Calculations with PBE in the unnamed code gave the density and volume per atom of 17 crystals of space group R-3m that contain tin. The table shows the results. The formula alone gives the mean atomic mass. No calculation is needed for it.

| crystal | density (g/cm³) | volume per atom (Å³) | mean atomic mass (u) |
|---|---|---|---|
| W3Sn2P | 9.1 | 24.9 | 137 |
| NbSn | 8.6 | 20.4 | 106 |
| Hf3SnS4 | 8.6 | 19.0 | 98 |
| Cd2Sn | 7.6 | 25.1 | 115 |
| Sn | 7.1 | 27.9 | 119 |
| Sn3As | 6.7 | 26.8 | 108 |
| Ge2Sn | 6.5 | 22.3 | 88 |
| La2SnO4 | 6.4 | 17.0 | 66 |
| GeSnTe2 | 6.2 | 30.0 | 112 |
| ZnSn3N2 | 6.1 | 20.3 | 75 |
| TiSnTe3 | 5.9 | 31.1 | 110 |
| SnC2 | 5.8 | 13.7 | 48 |
| Sn3P2 | 5.7 | 24.5 | 84 |
| Sn4Se3 | 5.7 | 29.8 | 102 |
| SnCl | 5.0 | 25.3 | 77 |
| Si2Sn | 4.9 | 19.6 | 58 |
| Sn3P4 | 4.5 | 25.4 | 69 |

W3Sn2P has the highest density in the table, 9.1 g/cm³. Sn3P4 has the lowest, 4.5 g/cm³. The mean atomic mass tends to follow the density. When the density is higher, the mean atomic mass is mostly higher. La2SnO4 and Sn4Se3 go against this trend. La2SnO4 has the higher density of the two, 6.4 g/cm³ against 5.7 g/cm³. Yet its mean atomic mass is lower: 66 u against 102 u. Sn4Se3 has heavier atoms, yet it is less dense than La2SnO4. Its atoms take up more room, at 29.8 Å³ against 17.0 Å³. That accounts for the difference. GeSnTe2 and ZnSn3N2 match closely in density (6.2 g/cm³, 6.1 g/cm³). Yet the mean atomic mass of GeSnTe2 is 112 u, while that of ZnSn3N2 is 75 u.